Take 10 crystals of space group Pm. Their mean nearest-neighbour distance and effective hole mass, as listed below, were obtained from PBE+D3(BJ) calculations in SIESTA 5.4.2.

| crystal | mean nearest-neighbour distance (Å) | hole mass (mₑ) |
|---|---|---|
| Zn5CdHg2S8 | 2.359 | 0.4 |
| Al4As3P | 2.423 | 0.3 |
| Cs3RbAs4O8 | 2.095 | 3.6 |
| Ga8As3P5 | 2.389 | 0.2 |
| MgZn2CdO4 | 2.008 | 0.6 |
| Al8As3P5 | 2.387 | 0.4 |
| Zn5Cd2HgS8 | 2.360 | 0.4 |
| Mg2Zn2Te3Se | 2.604 | 0.3 |
| Mg2ZnHgTe3Se | 2.644 | 0.2 |
| Zn5Cd3S8 | 2.360 | 0.5 |

Mg2ZnHgTe3Se has the largest mean nearest-neighbour distance here, 2.644 Å. MgZn2CdO4 has the smallest, 2.008 Å. Now compare the mean nearest-neighbour distance with the effective hole mass. Crystals whose mean nearest-neighbour distance is larger mostly have a smaller effective hole mass. This is a tendency, not a strict rule. Compare Mg2Zn2Te3Se with Ga8As3P5. The mean nearest-neighbour distance is 2.604 Å for Mg2Zn2Te3Se and 2.389 Å for Ga8As3P5. The effective hole mass is 0.3 mₑ for Mg2Zn2Te3Se and 0.2 mₑ for Ga8As3P5. So here the trend breaks, since the effective hole mass of Mg2Zn2Te3Se is larger.